I ran PET-MAD-S 1.6 calculations in UPET for 12 crystals that contain tellurium. The table gives their volume per atom and density. The mean atomic mass is simply taken from the composition.

| crystal | structure | volume per atom (Å³) | mean atomic mass (u) | density (g/cm³) |
|---|---|---|---|---|
| Pb2TeS | Pm | 33.1 | 144 | 7.21 |
| CsGaTe2 | C2/c | 39.9 | 114 | 4.76 |
| WTeS6 | P4/mmm | 29.2 | 63 | 3.58 |
| GaInTe3 | P6_3/mmc | 32.4 | 113 | 5.81 |
| Cu2HgSiTe3Se | Cm | 26.7 | 102 | 6.37 |
| ScGeBiTe4 | I-4m2 | 32.1 | 120 | 6.19 |
| PdBiTe | P2_13 | 25.4 | 148 | 9.65 |
| InGe4Bi3Te10 | Pm | 32.9 | 128 | 6.47 |
| Mg3Te2S | Immm | 23.4 | 60 | 4.26 |
| K3TeF | Pm-3m | 28.6 | 53 | 3.06 |
| BaLiTeF | P4/nmm | 24.7 | 73 | 4.89 |
| Ge2TeS | Pm | 26.7 | 76 | 4.73 |

Crystals with a higher density mostly have a higher mean atomic mass as well. It is a tendency, not a strict rule. Cu2HgSiTe3Se is one case that doesn't fit. Its density of 6.37 g/cm³ is higher than the 4.76 g/cm³ of CsGaTe2. Its mean atomic mass of 102 u is lower than the 114 u of CsGaTe2.

The atoms of CsGaTe2 are heavier than those of Cu2HgSiTe3Se. Even so, CsGaTe2 is less dense. Each atom in CsGaTe2 has 39.9 Å³ of space, against 26.7 Å³ in Cu2HgSiTe3Se. Since density is mean atomic mass divided by volume per atom, the extra room outweighs the extra mass. For the 3 crystals that contain bismuth, I get a mean density of 7.44 g/cm³. The remaining ones give 4.96 g/cm³. The density ranges from 3.06 g/cm³ for K3TeF to 9.65 g/cm³ for PdBiTe.